**Point defects in crystals that contain copper: outward shift of the neighbours, defect formation energy and maximum gap near the Fermi level**

The data set covers 10 point defects in crystals that contain copper. Their outward shift of the neighbours, defect formation energy and maximum gap near the Fermi level are computed values, from PBE calculations run in the unnamed plane-wave code.

```
crystal,crystal structure,defect,mean outward shift of neighbours (Å),defect formation energy (eV),max. gap near the Fermi level (eV)
GaCuSeS,Cc,"S-on-Se antisite, +0.75% biaxial strain in the (001) plane, cell of 32 atoms",-0.1,-0.164,0.298
InCu7O4,C2/m,"Cu vacancy (site 3 of 4), cell of 23 atoms",0.1,0.333,0.540
AlGaCu2Se4,I-4,"Ga-on-Al antisite, cell of 40 atoms",0.0,0.590,0.307
AlGaCu2O4,P-3m1,"Cu vacancy, cell of 31 atoms",0.1,0.988,1.421
Cu3TeS3Cl,R3m,"Te vacancy, cell of 31 atoms",-0.2,1.545,0.448
LiIn2CuSe4,I-4,"Se vacancy, cell of 31 atoms",0.1,1.945,0.641
AlCuSeS,Cm,"S vacancy, −2.25% biaxial strain in the (11-20) plane, cell of 35 atoms",-0.6,2.055,0.626
AlCuSiSe4,I-4,"Se-on-Si antisite, cell of 35 atoms",0.3,2.390,0.929
Na6CuAuO4,Cmmm,"Cu vacancy, cell of 47 atoms",0.2,2.526,1.522
NbCu3Se3S,R3m,"S vacancy, cell of 31 atoms",-0.1,3.759,1.170
```

The values of defect formation energy span from -0.164 eV (the S-on-Se antisite in GaCuSeS) up to 3.759 eV (the S vacancy in NbCu3Se3S). There is a broad tendency for a larger maximum gap near the Fermi level to go with a higher defect formation energy. The trend does not hold for the Cu vacancy in AlGaCu2O4 and the S vacancy in AlCuSeS. Although the Cu vacancy in AlGaCu2O4 has the larger maximum gap near the Fermi level of the two (1.421 eV versus 0.626 eV), its defect formation energy of 0.988 eV is lower than that of the S vacancy in AlCuSeS (2.055 eV).

The pure elements serve as the source and sink of exchanged atoms, and all defects are neutral.